**Crystals that contain gallium: mean nearest-neighbour distance and formation energy**

Please find below the mean nearest-neighbour distance and formation energy of 6 crystals that contain gallium, which I calculated with r2SCAN in the unnamed code.

| crystal | structure | mean nearest-neighbour distance (Å) | formation energy (eV/atom) |
|---|---|---|---|
| Ga3In2As3N2 | C2 | 2.16 | −0.281 |
| Ga3In4As7 | R3m | 2.53 | −0.387 |
| Ga6AsN5 | Cm | 1.99 | −0.402 |
| GaP | wurtzite | 2.36 | −0.517 |
| GaCuSe2 | I-42d | 2.41 | −0.575 |
| LaYSc8Ga2N12 | C2/m | 2.22 | −1.603 |

The largest mean nearest-neighbour distance belongs to Ga3In4As7 (2.53 Å), and the smallest mean nearest-neighbour distance to Ga6AsN5 (1.99 Å). As far as this table shows, the formation energy gives no clear indication of the mean nearest-neighbour distance.